### Density, mean nearest-neighbour distance and minimum optical phonon frequency of crystals that contain gold

Here we look at 16 crystals that contain gold. Their density, mean nearest-neighbour distance and minimum optical phonon frequency, given in the table, come from calculations with PBE carried out in VASP. Unlike the other columns, the mean atomic mass needs no calculation of this kind, since it follows from the formula.

| crystal | density (g/cm³) | mean nearest-neighbour distance (Å) | min. optical phonon at Γ (cm⁻¹) | mean atomic mass (u) |
|---|---|---|---|---|
| AlAuSe2 (P6_3/mmc) | 6.703 | 2.469 | 19.9 | 95.5 |
| MgAuP (Pnma) | 7.782 | 2.540 | −33.4 | 84.1 |
| NiAuSnSb (P3m1) | 10.039 | 2.670 | 71.0 | 124.0 |
| InAuTeSe (P3m1) | 6.785 | 2.677 | 20.7 | 129.6 |
| CuAgAu2 (P4/mmm) | 14.305 | 2.759 | 64.0 | 141.3 |
| AuPtSn2 (P-3m1) | 11.775 | 2.784 | 51.2 | 157.4 |
| InAuTe2 (P3m1) | 6.722 | 2.791 | 21.2 | 141.7 |
| AuSb2 (Pa-3) | 9.383 | 2.813 | 39.5 | 146.8 |
| Cs2InAuBr6 (I4/mmm) | 4.620 | 2.875 | −30.1 | 105.7 |
| InCuAu2 (P4/mmm) | 13.547 | 2.886 | 41.1 | 143.1 |
| Mg2InAu (Pmm2) | 7.081 | 2.918 | 42.8 | 90.1 |
| SrAu2 (P6/mmm) | 10.179 | 2.980 | 48.1 | 160.5 |
| Cs2InAuBr6 (Fm-3m) | 5.027 | 3.022 | −35.3 | 105.7 |
| NaAuTe (P4/nmm) | 7.439 | 3.023 | −38.2 | 115.9 |
| SrAuBi (P6_3/mmc) | 8.872 | 3.084 | −29.3 | 164.5 |
| La2ZnAu (P4/mmm) | 8.340 | 3.268 | 58.4 | 135.0 |

- The minimum optical phonon frequency is highest for NiAuSnSb, at 71.0 cm⁻¹, and lowest for NaAuTe, at −38.2 cm⁻¹.
- Broadly speaking, the crystals with a higher density are also those with a higher minimum optical phonon frequency, though the link is a tendency rather than a rule.
- A case that runs against it is MgAuP, whose density of 7.782 g/cm³ exceeds the 6.722 g/cm³ of InAuTe2, while its minimum optical phonon frequency of −33.4 cm⁻¹ is lower than the value for InAuTe2, 21.2 cm⁻¹.
- We find another departure from the pattern in InCuAu2 and La2ZnAu. With 13.547 g/cm³, the density of InCuAu2 is higher than the 8.340 g/cm³ of La2ZnAu, and yet the minimum optical phonon frequency of InCuAu2, 41.1 cm⁻¹, is lower than that of La2ZnAu, 58.4 cm⁻¹.

Before reading the table further, recall the convention used for phonon frequencies. A negative value stands for an imaginary frequency, so any crystal showing one cannot be stable in the structure that was computed.